For 10 films with (110) faces, the work function and density of states near the Fermi level were calculated with r2SCAN in the unnamed plane-wave code. The results follow.

```
crystal	crystal structure	film	work function (eV)	DOS within 0.2 eV of the Fermi level (states/eV per atom)
NiSi2(110)	fluorite	9.6 Å	4.824	0.28
NbN(110)	zinc blende	10.1 Å	4.202	0.54
Al2CuIr(110)	Cmme	6.5 Å	4.824	0.46
Al2Ni3Sn(110)	–	12 Å, Sn at the surface	4.247	0.49
Th(110)	fcc	5.3 Å	3.011	1.84
VRu(110)	CsCl type	8.4 Å	4.692	0.96
Hf2CuPt(110)	–	9 Å, Cu at the surface	4.059	0.89
Al3CuRu2(110)	P4/mmm	8.6 Å	4.769	0.45
IrRuSiGe(110)	P4mm	8.2 Å	4.955	0.53
W3SO5(110)	–	10 Å, S at the surface	4.906	0.38
```

Of all entries, Th(110) has the highest density of states near the Fermi level, at 1.84 states/eV per atom. NiSi2(110) has the lowest, at 0.28 states/eV per atom. Where the density of states near the Fermi level is higher, the work function is mostly smaller. An exception is IrRuSiGe(110). With a higher density of states near the Fermi level than Al3CuRu2(110) (0.53 states/eV per atom and 0.45 states/eV per atom), it has the larger work function (4.955 eV and 4.769 eV).